The table lists the density, formation energy and volume per atom of 12 crystals of space group P4/mmm that contain palladium, calculated with PBEsol in VASP. Unlike the other columns, the mean atomic mass is not calculated but taken from the formula of each crystal.

| crystal | density (g/cm³) | mean atomic mass (u) | formation energy (eV/atom) | volume per atom (Å³) |
|---|---|---|---|---|
| Sr2ZnPdO4 | 5.005 | 51.4 | -1.71 | 17.05 |
| Sr2CdPdO4 | 5.387 | 57.3 | -1.60 | 17.65 |
| Sr2HgPdO4 | 6.409 | 68.3 | -1.58 | 17.69 |
| BaPd2As2 | 7.902 | 100.0 | -0.78 | 21.01 |
| Zr3Pd5 | 9.763 | 100.7 | -0.75 | 17.13 |
| ScTaPd6 | 11.877 | 108.1 | -0.71 | 15.11 |
| Pd2SiGe | 8.819 | 78.4 | -0.36 | 14.76 |
| Mg6AuPd | 5.074 | 56.2 | -0.34 | 18.38 |
| Mn2Pd5Pt | 12.155 | 104.6 | -0.21 | 14.29 |
| Fe9Pd2Pt | 10.178 | 75.9 | 0.05 | 12.38 |
| Mn2FePd | 9.021 | 68.0 | 0.07 | 12.52 |
| CoPd3 | 11.340 | 94.5 | 0.13 | 13.84 |

As a rule, a larger volume per atom goes with a lower formation energy, though the pattern is not strict. The trend does not hold everywhere. Compared with Sr2ZnPdO4, Mg6AuPd has a larger volume per atom (18.38 Å³ against 17.05 Å³), but its formation energy is higher (-0.34 eV/atom against -1.71 eV/atom). A similar volume per atom does not guarantee a similar formation energy. Sr2ZnPdO4 (17.05 Å³) and Zr3Pd5 (17.13 Å³) are close in volume per atom, yet their formation energy is -1.71 eV/atom and -0.75 eV/atom.